Calculated mean nearest-neighbour distance, formation energy and density of crystals of space group Fm-3m

Calculations with PBE, run in VASP 6.6.1, supply the mean nearest-neighbour distance, formation energy and density of the 9 crystals of space group Fm-3m in the table. The formula alone determines the mean atomic mass, so this column is not a calculated result.

```
crystal,mean nearest-neighbour distance (Å),formation energy (eV/atom),density (g/cm³),mean atomic mass (u)
TiMo3,2.7342,-0.1165,8.856,84
AlNi3,2.4561,-0.3850,7.391,51
Nb3V,2.8058,0.0438,8.048,82
K2SiF6,1.9916,-3.1395,2.595,24
NaNdZr2O6,2.2402,-2.9837,5.223,45
Li6FeCl8,2.5320,-1.6095,2.308,25
Cs2MnTlF6,2.3117,-2.5066,5.234,64
Tl3PBr6,2.9119,-0.6507,5.169,112
NiMo3,2.6731,0.2130,9.775,87
```

K2SiF6 has the smallest mean nearest-neighbour distance of the set and Tl3PBr6 the largest, with 1.9916 Å and 2.9119 Å. The mean atomic mass and the mean nearest-neighbour distance mostly rise together in this table. Compare Cs2MnTlF6 with Li6FeCl8: the mean atomic mass of Cs2MnTlF6, 64 u, exceeds that of Li6FeCl8, 25 u, yet the mean nearest-neighbour distance of Cs2MnTlF6, 2.3117 Å, is smaller than the 2.5320 Å of Li6FeCl8. A further exception involves NiMo3 and Nb3V. The mean atomic mass of NiMo3 is higher than that of Nb3V (87 u versus 82 u), but the mean nearest-neighbour distance of NiMo3, at 2.6731 Å, is smaller than the 2.8058 Å of Nb3V.